## Gap between filled and empty levels and maximum atomic spin moment for point defects in crystals that contain cadmium

Listed are 7 point defects in crystals that contain cadmium with their gap between filled and empty levels and maximum atomic spin moment, all computed at the HSE06@PBE level in GPAW 26.7.0. Before these calculations, each structure was relaxed with PBEsol.

| crystal | crystal structure | defect | gap between filled and empty levels (eV) | max. spin moment of an atom (μB) |
|---|---|---|---|---|
| Na2CdCl4 | Pbam | Cl interstitial, cell of 29 atoms | 0.28 | 0.22 |
| CsCdBr3 | P6_3/mmc | In-doped, cell of 30 atoms | 0.77 | 0.23 |
| Zn3CdSeS3 | R3m | Sb-doped, cell of 32 atoms | 0.81 | 0.23 |
| MgCdSeS | R3m | As-doped, cell of 28 atoms | 0.81 | 0.23 |
| Zn4CdSe4S | R3m | Sb-doped, cell of 30 atoms | 0.87 | 0.23 |
| Cd3TeO6 | P2_1/c | 8.33% N | 1.67 | 0.27 |
| CdSO4 | Pmn2_1 | S-on-Cd antisite, cell of 24 atoms | 2.00 | 0.87 |

Maximum atomic spin moment and gap between filled and empty levels tend to rise together: a larger maximum atomic spin moment mostly means a larger gap between filled and empty levels. The largest gap between filled and empty levels belongs to the S-on-Cd antisite in CdSO4 (2.00 eV), the smallest gap between filled and empty levels to the Cl interstitial in Na2CdCl4 (0.28 eV).